Lanthanum interstitials: maximum shift of a host atom and defect formation energy

For 8 lanthanum interstitials, the maximum shift of a host atom and defect formation energy were calculated with PET-OMat-S, using UPET 0.3.1. The results are collected in the table that follows.

| crystal | crystal structure | defect | max. shift of a host atom (Å) | defect formation energy (eV) |
|---|---|---|---|---|
| La2MnSb4 | P-4m2 | La interstitial, cell of 29 atoms | 0.3 | 0.479 |
| La3AgSiS7 | P6_3 | La interstitial, cell of 25 atoms | 1.1 | 0.870 |
| La4Sb3 | I-43d | La interstitial, cell of 29 atoms | 0.3 | 2.268 |
| LaNiSi | I4_1md | La interstitial, cell of 31 atoms | 0.5 | 2.711 |
| LaFeSi | P4/nmm | La interstitial, cell of 25 atoms | 0.3 | 2.784 |
| LaAl3Au | I4mm | La interstitial, cell of 26 atoms | 0.8 | 4.608 |
| La2O3 | P-3m1 | La interstitial, cell of 31 atoms | 0.3 | 5.261 |
| LaSe | rock salt | La interstitial, cell of 33 atoms | 0.4 | 8.993 |

Among these crystals, the La interstitial in LaSe has the highest defect formation energy, at 8.993 eV, and the La interstitial in La2MnSb4 the lowest, at 0.479 eV. Knowing the defect formation energy of one of these crystals says little about its maximum shift of a host atom.

All defects are taken to be neutral. Their energies are given for atoms exchanged with the pure elements.